The following table lists 14 crystals that contain indium together with their minimum optical phonon frequency, maximum zone-centre phonon frequency without LO shift, Poisson's ratio and formation energy, values that were obtained from MACE-MPA-0 calculations carried out in MACE 0.3.16.

\begin{tabular}{lrrrrr}
\hline
crystal & structure & min. optical phonon at Γ (cm⁻¹) & max. phonon at Γ, no LO shift (cm⁻¹) & Poisson's ratio & formation energy (eV/atom) \\
\hline
InNi3Bi & P-6m2 & 49.77 & 216.6 & 0.3269 & 0.06 \\
AlGa2In3P6 & Cm & 63.05 & 401.9 & 0.2963 & -0.34 \\
LiInS2 & P3m1 & 59.26 & 384.3 & 0.3092 & -0.86 \\
MgInAgSe3 & Cm & 33.37 & 264.0 & 0.3579 & -0.69 \\
InAgPt6 & P4/mmm & 64.30 & 171.2 & 0.3633 & -0.16 \\
Li2GaInO4 & C2/m & 141.80 & 540.7 & 0.2609 & -1.95 \\
In4As3P & Pc & 47.48 & 300.7 & 0.3245 & -0.24 \\
InAgSn2 & P-6m2 & 34.59 & 136.9 & 0.4134 & 0.06 \\
ScAlIn2N4 & C2/m & 112.52 & 565.0 & 0.2629 & -0.57 \\
LuIn2N3 & Immm & 105.36 & 493.2 & 0.2501 & -0.51 \\
Mg2AlInO5 & P6\_3/mmc & 45.02 & 699.5 & 0.3284 & -2.61 \\
In2Ni3Au & P6/mmm & 15.64 & 222.2 & 0.3297 & -0.05 \\
Ga2In3SbAs4 & Imm2 & 42.63 & 223.2 & 0.3087 & -0.23 \\
Li2GaInS4 & I-4 & 102.85 & 368.8 & 0.2752 & -1.00 \\
\hline
\end{tabular}

On the whole, crystals with a higher minimum optical phonon frequency tend to have a lower Poisson's ratio, although the tendency is not without exceptions. InAgPt6 runs against this tendency: its minimum optical phonon frequency of 64.30 cm⁻¹ is higher than that of Ga2In3SbAs4 (42.63 cm⁻¹), yet its Poisson's ratio, 0.3633, is higher than the 0.3087 found for Ga2In3SbAs4.